The values in the following table, the maximum atomic spin moment and maximum shift of a host atom of 11 point defects in crystals that contain oxygen, were obtained from PBE calculations in Quantum ESPRESSO.

\begin{tabular}{lrrrr}
\hline
crystal & crystal structure & defect & max. spin moment of an atom (μB) & max. shift of a host atom (Å) \\
\hline
Mg2TiGeO6 & R3 & Mg-on-Ge antisite, cell of 40 atoms & 0.22 & 0.18 \\
BaTiO3 & P4mm & Ti interstitial, −1\% biaxial strain in the (001) plane, cell of 41 atoms & 0.77 & 0.57 \\
AlIn3O6 & R3 & Al vacancy, cell of 39 atoms & 0.31 & 0.27 \\
MnGeO3 & R3c & Mn-on-Ge antisite, cell of 40 atoms & 3.94 & 0.28 \\
ZnGa2O4 & spinel & Zn vacancy, cell of 27 atoms & 0.42 & 0.12 \\
YGa2BiO6 & R3 & Ga vacancy (site 1 of 2), cell of 29 atoms & 0.14 & 0.41 \\
Si5P6O25 & R-3 & Si vacancy (site 3 of 3), cell of 35 atoms & 0.54 & 0.24 \\
GeSn3O8 & Cmmm & Sn vacancy (site 2 of 2), cell of 23 atoms & 0.47 & 0.17 \\
MgZnO2 & Pmn2\_1 & Mg vacancy, +0.8\% biaxial strain in the (001) plane, cell of 31 atoms & 0.32 & 0.45 \\
Sr5ZrTi4O15 & R-3m & Ti vacancy (site 2 of 2), cell of 24 atoms & 0.47 & 0.22 \\
GeO2 & P4\_2/mnm & Ge vacancy, cell of 23 atoms & 0.51 & 0.11 \\
\hline
\end{tabular}

Among these crystals, the Ga vacancy in YGa2BiO6 has the smallest maximum atomic spin moment, 0.14 μB, and the Mn-on-Ge antisite in MnGeO3 the largest, 3.94 μB. In this table, the maximum atomic spin moment and the maximum shift of a host atom show no clear relation to each other.